The table below covers 6 sheets that contain nitrogen. Its columns give the minimum direct gap, ionisation energy and electron affinity. None of these values was measured. They come from LDA calculations in Quantum ESPRESSO 7.5. The structures used here come from an earlier relaxation with PBE+D3(BJ).

| crystal | form | minimum direct gap (eV) | ionisation energy (eV) | electron affinity (eV) |
|---|---|---|---|---|
| HfNCl | 2 layers | 2.1 | 6.4 | 4.3 |
| HfIN | single layer | 2.1 | 5.2 | 4.3 |
| HfBrN | 3 layers | 2.3 | 6.3 | 4.5 |
| ZrHfN2Cl2 | single layer | 2.2 | 6.9 | 4.9 |
| ZrBrN | single layer | 2.0 | 6.5 | 4.9 |
| ZrNCl | 2 layers | 2.1 | 6.8 | 5.0 |

Compare the electron affinity with the ionisation energy. On the whole, a larger electron affinity comes with a higher ionisation energy. Compare HfBrN with HfNCl. The electron affinity is 4.5 eV for HfBrN and 4.3 eV for HfNCl. By the tendency, you would expect the opposite of what we find: the ionisation energy of HfBrN is lower, 6.3 eV against 6.4 eV.